Gap between filled and empty levels and maximum atomic spin moment for a set of point defects in crystals that contain gallium

For 10 point defects in crystals that contain gallium, the gap between filled and empty levels and maximum atomic spin moment below were computed with PBE using VASP.

| crystal | crystal structure | defect | gap between filled and empty levels (eV) | max. spin moment of an atom (μB) |
|---|---|---|---|---|
| Ga2InN3 | P6_3mc | Fe-doped, cell of 36 atoms | 0.31 | 3.750 |
| AlGaO3 | C2/m | 5.56% N | 0.51 | 0.441 |
| Al2Ga3InN6 | Cm | N interstitial, cell of 25 atoms | 0.62 | 0.400 |
| GaInS3 | Cm | 25% Cd | 0.31 | 0.339 |
| InGaZnO4 | R3m | P-doped, cell of 28 atoms | 0.00 | 0.269 |
| Ga2SeS | – | Ga vacancy (next to 1 Ga and 3 Se), sheet, cell of 35 atoms | 0.12 | 0.190 |
| GaInSeS | – | Zn-doped, sheet, cell of 36 atoms | 0.21 | 0.157 |
| Al2GaN3 | Cm | Hg-doped, cell of 36 atoms | 0.00 | 0.144 |
| AlGaIn2O6 | R3 | Cd-doped, cell of 40 atoms | 0.00 | 0.114 |
| GaIn3O6 | R3 | Zn-doped, cell of 40 atoms | 0.00 | 0.100 |

In most pairs of crystals, the one with the larger gap between filled and empty levels also has the larger maximum atomic spin moment. The N interstitial in Al2Ga3InN6 goes against this: its gap between filled and empty levels is larger than that of Fe-doped Ga2InN3 (0.62 eV against 0.31 eV), yet its maximum atomic spin moment is smaller (0.400 μB against 3.750 μB).